The following table collects the density of states near the Fermi level, mean nearest-neighbour distance and density for 10 crystals of four elements. Every entry comes from a calculation with PBEsol in Quantum ESPRESSO 7.5.

| crystal | structure | DOS within 0.2 eV of the Fermi level (states/eV per atom) | mean nearest-neighbour distance (Å) | density (g/cm³) |
|---|---|---|---|---|
| HfTaNbRu3 | P4mm | 0.841 | 2.7109 | 13.23 |
| NbCoIrRu | Pmmm | 0.800 | 2.6585 | 13.67 |
| TiWSiGe | Pmm2 | 0.424 | 2.6068 | 9.29 |
| Ta2Nb2Mo2C3 | C2/m | 0.369 | 2.1361 | 10.85 |
| Y2MgGeS6 | P-6m2 | 0.366 | 2.4880 | 3.40 |
| BaSrMo2O6 | P4/mmm | 0.350 | 2.1457 | 6.75 |
| ZrTi2VC4 | C2/m | 0.284 | 2.1343 | 5.75 |
| BaSrTa2O6 | P4/mmm | 0.239 | 2.1827 | 8.55 |
| Sr2HfTaO6 | P4/mmm | 0.222 | 2.1825 | 7.83 |
| Sr2NbSnO6 | I4/m | 0.186 | 2.1276 | 5.88 |

The highest density of states near the Fermi level in the table belongs to HfTaNbRu3 (0.841 states/eV per atom). The lowest belongs to Sr2NbSnO6 (0.186 states/eV per atom). In most rows, the mean nearest-neighbour distance is larger when the density of states near the Fermi level is higher. This is a tendency rather than a strict rule.

A departure from this is found for Ta2Nb2Mo2C3 and BaSrTa2O6. Although the density of states near the Fermi level of Ta2Nb2Mo2C3 is higher (0.369 states/eV per atom versus 0.239 states/eV per atom), its mean nearest-neighbour distance is smaller (2.1361 Å versus 2.1827 Å). The mean density of states near the Fermi level is 0.249 states/eV per atom for the 4 crystals that contain strontium and 0.514 states/eV per atom for those that do not.

Calculations like these do not show whether all of these crystals can be made, and some of them exist only on paper.